Table of minimum direct gap and mean nearest-neighbour distance for crystals that contain selenium

The minimum direct gap and mean nearest-neighbour distance in this table were calculated for 7 crystals that contain selenium with rev-vdW-DF2. The calculations were run in CP2K 2026.2. The column for mean atomic mass needs no calculation, since it follows from the chemical formula.

```
crystal        structure  minimum direct gap (eV)  mean nearest-neighbour distance (Å)  mean atomic mass (u)
Bi2Se3              R-3m                    0.186                               2.9495                130.97
Zn3Cd2Te4Se          R3m                    0.334                               2.6811                101.03
WSeS                 R3m                    1.743                               2.4650                 98.29
CdSe         zinc blende                    0.374                               2.6795                 95.69
Ga2Se3              Pnma                    0.890                               2.4410                 75.27
Zn3Cd2SeS4           R3m                    0.943                               2.4154                 62.82
Al2SeS             P-6m2                    2.135                               2.4000                 41.25
```

The minimum direct gap ranges from 0.186 eV for Bi2Se3 to 2.135 eV for Al2SeS. The minimum direct gap and the mean nearest-neighbour distance tend to move in opposite directions: a larger minimum direct gap usually comes with a smaller mean nearest-neighbour distance. Not every pair follows the pattern. For WSeS and Ga2Se3, the minimum direct gaps are 1.743 eV and 0.890 eV, so WSeS has the larger minimum direct gap, yet the mean nearest-neighbour distances are 2.4650 Å and 2.4410 Å, and the mean nearest-neighbour distance of WSeS is the larger one. Averaged over the 3 crystals that contain sulfur, the minimum direct gap is 1.607 eV, compared with 0.446 eV for the rest.